## Formation energy and band gap in a set of crystals of space group R3m that contain antimony

Here are 11 crystals of space group R3m that contain antimony. The columns show formation energy and band gap. These are calculated values. The method is LDA, and the program is CP2K 2026.2. The atomic mass column needs no calculation. The formula fixes it.

| crystal | formation energy (eV/atom) | band gap (eV) | mean atomic mass (u) |
|---|---|---|---|
| ScSb3Te4Se2 | -0.471 | 0.28 | 107.9 |
| Al4Sb3As | -0.243 | 0.52 | 68.5 |
| InSb3Te4Se2 | -0.200 | 0.00 | 114.8 |
| Ga5Sb4As | -0.168 | 0.00 | 91.1 |
| Al4InSb5 | -0.167 | 0.85 | 83.2 |
| Al5BiSb4 | -0.155 | 1.03 | 83.1 |
| Sb2Te2S | -0.154 | 0.25 | 106.2 |
| In2SbAs | -0.137 | 0.00 | 106.6 |
| SbAsTe2Se | -0.118 | 0.26 | 106.2 |
| In5Sb4As | -0.118 | 0.00 | 113.6 |
| SbAsTeSe2 | -0.099 | 0.22 | 96.4 |

Compare the band gap with the mean atomic mass. Crystals with a larger band gap mostly have a lower mean atomic mass. This is a tendency, not a rule. An exception is ScSb3Te4Se2 compared with Ga5Sb4As. Its band gap is larger: 0.28 eV versus 0.00 eV. Its mean atomic mass is higher: 107.9 u versus 91.1 u. The mean band gap is 0.80 eV for the 3 crystals that contain aluminium. It is 0.13 eV for the remaining ones.

Band gaps from LDA are usually smaller than measured ones.